Fermi velocity and volume per atom for a set of crystals that contain germanium

The table lists Fermi velocity and volume per atom for 11 crystals that contain germanium. All values were calculated with AM05 in SIESTA 5.4.2.

| crystal | structure | mean Fermi velocity (×10⁵ m/s) | volume per atom (Å³) |
|---|---|---|---|
| GePb | zinc blende | 7.8 | 32.559 |
| TaGe2Pb | Pmm2 | 3.4 | 25.461 |
| CaGe2 | R-3m | 4.5 | 23.725 |
| LiCu2Ge | Heusler | 10.9 | 12.223 |
| Li2AuGe | F-43m | 9.9 | 14.716 |
| Zn3Ge | I4/mmm | 13.7 | 14.973 |
| SiGe | NiAs type | 11.2 | 17.757 |
| GeSnSbCl | Amm2 | 6.3 | 25.120 |
| MgGeAs2 | P3m1 | 2.5 | 25.965 |
| Ni3Ge | Cu3Au type | 1.6 | 10.970 |
| LiPd2Ge | Heusler | 7.4 | 13.480 |

Fermi velocity does not follow volume per atom in any clear way here.